# Calculated values of change in volume per atom and distance to the site's neighbours for a set of point defects in crystals that contain germanium

The table below lists the change in volume per atom and distance to the site's neighbours of 20 point defects in crystals that contain germanium, all calculated with PET-OMat-S in UPET.

| crystal | crystal structure | defect | change in volume (%) | mean distance to neighbours (Å) |
|---|---|---|---|---|
| Si2GeN4 | Cc | 12.5% B | −2.395 | 1.613 |
| Ge3Sn | P-3m1 | P-doped, cell of 32 atoms | −1.609 | 2.540 |
| Si4GeC5 | Cm | N-doped, cell of 30 atoms | −0.912 | 1.923 |
| VGe3 | Pm-3n | 4.17% Si | −0.652 | 2.920 |
| Fe3Ge | Cu3Au type | 12.5% Si | −0.602 | 2.540 |
| PdPtSiGe | Pm | Ir-doped, cell of 32 atoms | −0.505 | 2.712 |
| Si4Ge3 | R3m | 4.17% P | −0.340 | 2.381 |
| Si3Ge3N8 | R3 | O-doped, cell of 28 atoms | −0.047 | 1.895 |
| Si7Ge4C | Cm | 25% Ga | −0.024 | 2.418 |
| Si5Ge3Sn2 | R3m | P-doped, cell of 30 atoms | 0.029 | 2.505 |
| Si2Ge3Pb | Cm | 12.5% Al | 0.520 | 2.496 |
| MgCu2GeTe4 | I-42m | Hg-doped, cell of 40 atoms | 2.100 | 2.860 |
| SiGe | C2/m | 8.33% Sb | 2.159 | 2.614 |
| Ti4Si3Ge | Fmmm | Sb-doped, cell of 32 atoms | 2.309 | 2.887 |
| SiGe5N8 | Pm | Sb-doped, cell of 28 atoms | 2.775 | 1.989 |
| Co8Si7Ge | R3 | 12.5% Ru | 2.924 | 2.607 |
| GeSnO4 | Cmmm | 25% Ta | 3.671 | 2.011 |
| Si7Ge | Cm | 7.14% Mg | 3.822 | 2.586 |
| MgSc2GeO6 | P2_1/c | P-doped, cell of 40 atoms | 5.697 | 2.428 |
| Si5Ge3 | P-43m | 20% In | 8.982 | 2.566 |

We see no clear connection between change in volume per atom and distance to the site's neighbours across these crystals. The largest change in volume per atom in this set belongs to Si5Ge3 with 20% In (8.982 %). The smallest belongs to Si2GeN4 with 12.5% B (−2.395 %).